# Results for crystals that contain silicon: minimum direct gaps

For 14 crystals that contain silicon, we calculated the minimum direct gaps with SCAN, using GPAW. The results are collected in the table. For the structure relaxation, PBEsol was used, which is not the method behind the values shown here. The column with the mean atomic mass was not calculated in the simulations but taken from the formula of each crystal.

```
crystal       structure  mean atomic mass (u)  minimum direct gap (eV)
Si2GeSnSe8           P2                 73.27                     1.57
W2MoSi6            C222                 70.24                     0.79
HfSiC2             P3m1                 57.65                     1.23
Si3Sn             P-4m2                 50.74                     0.73
Si2GeSnO8            P2                 31.29                     3.62
Si3SnO8             P-4                 27.58                     4.55
SiC         zinc blende                 20.05                     5.06
SiC                P3m1                 20.05                     3.54
SiO2           fluorite                 20.03                     2.60
SiO2             Pna2_1                 20.03                     6.31
SiO2             P6_222                 20.03                     6.38
SiO2             P3_121                 20.03                     6.74
LiSi2N3          Cmc2_1                 17.52                     6.24
Li4SiO4             P-1                 13.32                     5.74
```

The largest minimum direct gap in the table belongs to SiO2 (P3_121) and the smallest minimum direct gap to Si3Sn. On the whole, the mean atomic mass falls as the minimum direct gap rises: where the minimum direct gap is larger, the mean atomic mass is mostly lower.

One exception is SiO2 (P3_121), whose minimum direct gap of 6.74 eV is larger than the 5.74 eV of Li4SiO4, whilst its mean atomic mass, 20.03 u, is higher than 13.32 u. Among the crystals in the table, 7 contain oxygen. Their mean minimum direct gap is 5.13 eV, compared with 2.74 eV for all others.